### Crystals of two elements: volume per atom and density

For 12 crystals of two elements I ran PBEsol calculations in VASP 6.6.1. The table shows the resulting volume per atom and density. The mean atomic mass column comes straight from the chemical formula, not from the calculations.

| crystal | structure | mean atomic mass (u) | volume per atom (Å³) | density (g/cm³) |
|---|---|---|---|---|
| Ir3Os | Cu3Au type | 191.7 | 14.05 | 22.66 |
| TiAu | WC type | 122.4 | 16.52 | 12.30 |
| MoTe2 | fluorite | 117.0 | 23.48 | 8.28 |
| HfC | WC type | 95.3 | 12.78 | 12.38 |
| PtS2 | rutile | 86.4 | 18.18 | 7.89 |
| NaI | R3m | 74.9 | 43.86 | 2.84 |
| AgCl | R-3m | 71.7 | 18.48 | 6.44 |
| SrCa | WC type | 63.8 | 46.58 | 2.28 |
| YbAl3 | Cu3Au type | 63.5 | 18.30 | 5.76 |
| CsK3 | Cu3Au type | 62.6 | 80.10 | 1.30 |
| ZrSi2 | P6/mmm | 49.1 | 16.28 | 5.01 |
| K3Ge | Fm-3m | 47.5 | 37.57 | 2.10 |

In general, the volume per atom goes down as the density goes up. Where the density is higher, the volume per atom tends to be smaller. One case that doesn't fit is MoTe2 compared with ZrSi2. The density of MoTe2 is 8.28 g/cm³ and that of ZrSi2 is 5.01 g/cm³, but the volume per atom of MoTe2 (23.48 Å³) is larger than the 16.28 Å³ of ZrSi2. MoTe2 takes up more room per atom than ZrSi2, yet it is denser. The reason is that its atoms average 117.0 u, while those of ZrSi2 average 49.1 u. I get the largest volume per atom for CsK3, 80.10 Å³, and the smallest volume per atom for HfC, 12.78 Å³.